Crystals of space group P3m1: elastic constant C33, mean nearest-neighbour distance and elastic constant C13

I calculated the elastic constant C33, mean nearest-neighbour distance and elastic constant C13 for 12 crystals of space group P3m1 with PET-OMAD-S, using UPET, and put the results in the table below.

```
crystal	C33 (GPa)	mean nearest-neighbour distance (Å)	C13 (GPa)
ZnCd2SeS2	110.3	2.44	42.10
SiC7	993.4	1.57	30.18
Ca2SbCl	49.9	2.86	20.10
CdCu3Se2S2	120.7	2.29	63.11
Zn2Cd4Te3Se3	87.3	2.61	31.43
AlCuAg	208.3	2.59	66.29
YSc2In3N6	327.4	2.30	94.45
ZnCd4HgTe4Se2	74.1	2.69	30.02
WMoCO	486.5	2.00	248.61
AuBiS2	74.1	2.57	38.76
CaSn2BiAs	62.8	2.95	23.24
ZrHf2BC2	339.5	2.32	121.88
```

Of all the crystals listed, WMoCO has the highest elastic constant C13 and Ca2SbCl the lowest elastic constant C13: 248.61 GPa and 20.10 GPa, respectively. Crystals with a higher elastic constant C13 mostly have a higher elastic constant C33 as well, though not in every case.

CdCu3Se2S2 doesn't fit that tendency. Its elastic constant C13 is higher than that of SiC7 (63.11 GPa against 30.18 GPa), yet its elastic constant C33 is lower (120.7 GPa against 993.4 GPa). A similar elastic constant C13 doesn't mean a similar elastic constant C33 here. SiC7 and ZnCd4HgTe4Se2 have 30.18 GPa and 30.02 GPa, but 993.4 GPa and 74.1 GPa. Averaged over the 3 crystals that contain carbon, the elastic constant C13 is 133.56 GPa, compared with 45.50 GPa for the others.